Computed distance to the site's neighbours, change in volume per atom and substitution energy of point defects in crystals that contain oxygen

Calculations with SevenNet-0 in SevenNet 0.13.0 gave the distance to the site's neighbours, change in volume per atom and substitution energy for 12 point defects in crystals that contain oxygen, which are tabulated below.

\begin{tabular}{lrrrrr}
\hline
crystal & crystal structure & defect & mean distance to neighbours (Å) & change in volume (\%) & substitution energy (eV) \\
\hline
MgZn3Cd2O6 & Cm & In-doped, cell of 36 atoms & 2.096 & 0.45 & -0.78 \\
InGaZnO4 & R3m & Mg-doped, cell of 49 atoms & 2.016 & -0.10 & -2.54 \\
In2Ge2O7 & C2/m & Si-doped, cell of 33 atoms & 1.653 & -1.44 & -3.27 \\
LaYGeO5 & Pc & As-doped, cell of 32 atoms & 2.262 & 4.32 & 5.09 \\
MgRh2O4 & spinel & Au-doped, cell of 56 atoms & 2.235 & 1.04 & 5.71 \\
Ba2ZrTiO6 & P4mm & F-doped, cell of 40 atoms & 2.256 & 0.78 & -0.30 \\
AlBO3 & R-3c & Pb-doped, cell of 40 atoms & 2.286 & 7.61 & 6.46 \\
Mg2TiGeO6 & R3 & N-doped, cell of 40 atoms & 2.039 & 0.81 & 4.79 \\
SnSiO4 & C222\_1 & Sb-doped, cell of 24 atoms & 1.949 & -1.25 & 1.14 \\
PbO2 & P4\_2/mnm & C-doped, cell of 24 atoms & 2.280 & 1.41 & 6.07 \\
Mg2ZnO3 & I4/mmm & H-doped, cell of 30 atoms & 2.130 & 0.22 & 4.29 \\
Al2O3 & R3m & Zn-doped, cell of 35 atoms & 2.167 & 1.81 & 4.62 \\
\hline
\end{tabular}

The calculations placed Pb-doped AlBO3 at the top of the range in change in volume per atom, with 7.61 %, and Si-doped In2Ge2O7 at the bottom, with -1.44 %. The distance to the site's neighbours tended to rise with the change in volume per atom. The comparison of N-doped Mg2TiGeO6 with H-doped Mg2ZnO3 ran counter to this: a change in volume per atom of 0.81 % against 0.22 % came with a distance to the site's neighbours of 2.039 Å against 2.130 Å, so the distance to the site's neighbours of N-doped Mg2TiGeO6 was smaller. The defects considered carried no charge, and their energies were given relative to the pure elements with which atoms were exchanged.